Using VASP, the formation energy, volume per atom and maximum atomic spin moment of the 14 crystals of space group Cmce collected in this table were computed with PBE+U. The mean atomic mass is not a calculated result but follows directly from the chemical formula.

| crystal | formation energy (eV/atom) | mean atomic mass (u) | volume per atom (Å³) | max. spin moment of an atom (μB) |
|---|---|---|---|---|
| Sr2MnF6 | -3.73 | 38.2 | 14.6 | 4.7 |
| CsBaCrO3 | -2.23 | 61.7 | 20.1 | 3.0 |
| KMnF5 | -2.72 | 27.0 | 16.8 | 3.0 |
| Ti2Mn2ZnO8 | -2.58 | 30.7 | 11.8 | 3.9 |
| Mg2V2CoO8 | -2.49 | 26.0 | 11.5 | 2.7 |
| V2ZnPb2O8 | -2.00 | 54.6 | 15.8 | 0.0 |
| Ti2Mn3O8 | -2.64 | 29.9 | 12.0 | 4.6 |
| Mn3Bi2O8 | -1.78 | 54.7 | 13.1 | 3.9 |
| KSrNiO3 | -1.89 | 38.9 | 16.2 | 2.0 |
| Cd4Ni2O7 | -1.09 | 52.2 | 12.4 | 1.4 |
| Mn2Pb4O7 | -1.61 | 80.8 | 16.3 | 3.9 |
| Rb2VO3 | -2.23 | 45.0 | 20.6 | 0.9 |
| NiSnBO4 | -1.93 | 36.0 | 11.5 | 1.8 |
| CsCoO2 | -1.53 | 56.0 | 20.0 | 2.8 |

There is a general tendency for the formation energy to be higher where the mean atomic mass is higher. This does not hold for Sr2MnF6 compared with Mg2V2CoO8. With a higher mean atomic mass, 38.2 u versus 26.0 u, Sr2MnF6 nonetheless has a lower formation energy, -3.73 eV/atom versus -2.49 eV/atom. Of all entries, Sr2MnF6 has the lowest formation energy at -3.73 eV/atom, whereas Cd4Ni2O7 reaches -1.09 eV/atom, the highest formation energy listed. For Sr2MnF6 and KSrNiO3, the mean atomic mass is nearly identical (38.2 u and 38.9 u), whereas the formation energy differs markedly (-3.73 eV/atom and -1.89 eV/atom). The 3 crystals that contain nickel have a mean formation energy of -1.64 eV/atom, compared with -2.32 eV/atom for the rest.